Table of minimum direct gaps for crystals of space group I-4m2

Below are the minimum direct gaps of 14 crystals of space group I-4m2. The values come from r2SCAN+D3(BJ) calculations done in VASP, not from measurement. The geometries used here come from an earlier relaxation with PBEsol. Keep in mind that the mean atomic mass comes from the formula alone, not from the calculations.

```
crystal	minimum direct gap (eV)	mean atomic mass (u)
MgZn2O3	2.0	33.8
MgZn2SeS2	2.6	49.7
Mg4PNCl2	2.4	26.6
Al3Sb2P	1.2	59.2
Ga4InAs5	0.7	76.8
MgCd2SeS2	1.9	65.4
Zn5SeS4	2.5	53.4
Ga3SbAs2	0.5	80.1
Be2Cd3TeS4	1.3	61.1
Al2Ga2InAs5	1.1	68.3
Mg4AsNCl2	2.0	32.1
Al3Sb2As	1.3	66.6
Zn5TeS4	1.8	58.3
Mg4SbNCl2	1.3	38.0
```

Of all entries, MgZn2SeS2 has the largest minimum direct gap (2.6 eV), while Ga3SbAs2 has the smallest (0.5 eV). In most cases, the crystal with the higher mean atomic mass has the smaller minimum direct gap. An example that does not fit is MgZn2SeS2, whose mean atomic mass (49.7 u) is higher than that of Mg4AsNCl2 (32.1 u), although its minimum direct gap (2.6 eV) is larger than that of Mg4AsNCl2 (2.0 eV). Down one group (Mg4PNCl2 2.4 eV, Mg4AsNCl2 2.0 eV, Mg4SbNCl2 1.3 eV), the minimum direct gap decreases without exception. Averaged over the 3 crystals that contain gallium, the minimum direct gap is 0.8 eV. For the rest it is 1.8 eV.